Comparison of ionisation energy and minimum direct gap across films that contain gallium

This table collects the ionisation energy and minimum direct gap of 10 films that contain gallium. The values come from r2SCAN calculations carried out in the unnamed plane-wave code.

```
crystal	crystal structure	film	ionisation energy (eV)	minimum direct gap (eV)
TaGaO4(001)	P2/c	12.4 Å	7.2	3.502
ScZnGaO4(11-20)	R3m	4.9 Å	6.0	3.062
SrAlGaSe4(101)	P4/nbm	9.6 Å	6.0	2.446
GaInP2(11-20)	P3m1	6.0 Å	5.7	1.607
AlGaIn2P4(010)	Cm	8.1 Å	5.6	1.964
Al2GaAs2P(11-20)	P3m1	7.9 Å	5.6	1.758
Ga5Sb3As2(100)	Imm2	4.2 Å	5.2	1.603
GaInAs2(11-20)	R3m	10.4 Å	5.1	1.129
GaAs(10-10)	wurtzite	13.8 Å	5.1	1.257
AlGaIn4As6(010)	Cm	18.9 Å	5.1	0.902
```

The minimum direct gap ranges from 0.902 eV for AlGaIn4As6(010) to 3.502 eV for TaGaO4(001). Crystals with a larger minimum direct gap tend to have a higher ionisation energy as well.

AlGaIn2P4(010) and GaInP2(11-20) depart from this. AlGaIn2P4(010) has the larger minimum direct gap (1.964 eV against 1.607 eV), yet its ionisation energy is lower (5.6 eV against 5.7 eV). Crystals that contain arsenic, 5 in number, show a mean minimum direct gap of 1.330 eV, while the others show 2.516 eV.